### Overview of the calculated net spin moments per atom of crystals that contain molybdenum

Listed below are the net spin moments per atom of 7 crystals that contain molybdenum, as calculated with PBE using GPAW 26.7.0. Prior to these calculations, all structures had been relaxed with PBEsol. Mean atomic masses were obtained from the chemical formulas rather than from the calculations.

| crystal | mean atomic mass (u) | net moment per atom (μB) |
|---|---|---|
| CoMo3 (Immm) | 86.7 | 0.00 |
| Rb4MoPbCl12 (R-3m) | 59.5 | 0.11 |
| HfTiWMoO8 (Pm) | 52.8 | 0.15 |
| K2MoCl6 (Fm-3m) | 43.0 | 0.22 |
| K3MoF6 (Fm-3m) | 32.7 | 0.30 |
| Mg2TaMoO6 (R3) | 42.2 | 0.30 |
| TiCr2MoN4 (P2/m) | 38.0 | 0.50 |

The net spin moment per atom is largest for TiCr2MoN4 (0.50 μB) and smallest for CoMo3 (0.00 μB). Where the net spin moment per atom is larger, the mean atomic mass is mostly lower. An exception to this trend is TiCr2MoN4: its net spin moment per atom is larger than that of K3MoF6 (0.50 μB vs 0.30 μB), yet its mean atomic mass is higher (38.0 u vs 32.7 u).